## Computed density of states near the Fermi level and distance to the site's neighbours for point defects in crystals that contain chromium

Each row of the table belongs to one of 10 point defects in crystals that contain chromium and gives density of states near the Fermi level and distance to the site's neighbours, calculated with PBE in Quantum ESPRESSO.

```
crystal    crystal structure                                         defect  DOS within 0.4 eV of the Fermi level (states/eV per atom)  mean distance to neighbours (Å)
Cr2WMoN4                P3m1                     Ti-doped, cell of 32 atoms                                                      0.579                           2.1878
TaCrMoC3                P3m1  25% V, +1% biaxial strain in the (0001) plane                                                      0.516                           2.1728
NbCr2            cubic Laves                     Ti-doped, cell of 24 atoms                                                      0.958                           2.8925
CrMoN2              P6_3/mmc                                         25% Ti                                                      0.610                           2.1363
TaCr2            cubic Laves                                       12.5% Ti                                                      0.890                           2.8905
LaCrSb3                 Pbcm                                          25% V                                                      0.565                           2.8281
Cr4AlGaC2              P-6m2                                          25% P                                                      0.852                           2.3406
LiCrRu2              Heusler                     Ir-doped, cell of 32 atoms                                                      0.765                           2.5353
Cr3Si                  Pm-3n                                       12.5% Ga                                                      0.703                           2.5559
CrMoB4                  R-3m                                        4.17% P                                                      0.374                           1.8607
```

As a rule, a higher density of states near the Fermi level goes with a larger distance to the site's neighbours in this table. Cr4AlGaC2 with 25% P runs against this: its density of states near the Fermi level is higher than that of LaCrSb3 with 25% V (0.852 states/eV per atom against 0.565 states/eV per atom), yet its distance to the site's neighbours, 2.3406 Å, is smaller than the 2.8281 Å of LaCrSb3 with 25% V. The 4 crystals that contain molybdenum have a mean distance to the site's neighbours of 2.0894 Å, the others one of 2.6738 Å.